**The elastic constant C12, longitudinal speed of sound and Debye temperature of crystals that contain hydrogen**

The table below listed the elastic constant C12, longitudinal speed of sound and Debye temperature of 13 crystals that contain hydrogen, all calculated with SevenNet-l3i5 in SevenNet 0.13.0.

```
crystal              C12 (GPa)  longitudinal speed of sound (km/s)  elastic Debye temperature (K)
CrH2 (fluorite)            165                               7.706                            683
KBe2BH2O3 (R32)             65                               7.722                            644
TiH2 (I4/mmm)              136                               7.165                            476
ZnGeH6 (R-3)                11                               3.872                            332
La2HS2F (P-6m2)             87                               4.918                            328
Na2HCl (R-3m)               20                               4.697                            324
La2HSeSF (P-6m2)            76                               4.686                            314
La2HSe2F (P-6m2)            68                               4.539                            305
ZrH2 (I4/mmm)              129                               5.430                            288
BaHF (half-Heusler)         24                               3.956                            274
La2HC (R-3m)                37                               3.834                            255
CsKHCl (P4mm)               14                               3.217                            182
AgHF2 (R-3m)                37                               3.437                            147
```

When the crystals were compared by longitudinal speed of sound and by Debye temperature, a higher longitudinal speed of sound was mostly matched by a higher Debye temperature. For ZrH2 compared with ZnGeH6, the tendency was reversed. The longitudinal speed of sound was 5.430 km/s against 3.872 km/s, while the Debye temperature was 288 K against 332 K, so ZrH2 had the higher longitudinal speed of sound and still the lower Debye temperature. In this set, the Debye temperature ranged from 147 K for AgHF2 to 683 K for CrH2.